Crystals of space group P3m1: calculated density and volume per atom

Listed below are 14 crystals of space group P3m1 together with their density and volume per atom, as calculated with PBE+U using VASP. The mean atomic mass requires no calculation, since it is determined by the formula alone.

| crystal | density (g/cm³) | volume per atom (Å³) | mean atomic mass (u) |
|---|---|---|---|
| ZnPbTe2 | 5.9 | 37.1 | 132 |
| HgZnTe2 | 6.6 | 33.0 | 130 |
| ZnCdTe2 | 5.5 | 32.7 | 108 |
| Zn5PbTe3Se3 | 5.7 | 28.1 | 96 |
| Zn5HgTe3Se3 | 5.9 | 27.1 | 96 |
| MgZnTe2 | 4.5 | 31.8 | 86 |
| Zn2TeSe | 5.3 | 26.2 | 84 |
| MgZn5Te3Se3 | 5.0 | 26.7 | 81 |
| GaCuS2 | 4.2 | 19.6 | 49 |
| Zn3CdO4 | 6.0 | 12.9 | 47 |
| NaCuCl2 | 2.7 | 24.7 | 39 |
| LiCuCl2 | 2.8 | 20.6 | 35 |
| MgZn2O3 | 4.9 | 11.6 | 34 |
| MgZnO2 | 4.2 | 11.9 | 30 |

For most pairs of crystals, the one with the higher mean atomic mass also has the higher density. The comparison of ZnCdTe2 with Zn3CdO4 departs from the trend: the mean atomic mass is 108 u for ZnCdTe2 and 47 u for Zn3CdO4, but the density is 5.5 g/cm³ and 6.0 g/cm³, so ZnCdTe2 has the lower value. Although its atoms are heavier, ZnCdTe2 is the less dense of the two, because they take up more room: 32.7 Å³ per atom against 12.9 Å³ for Zn3CdO4.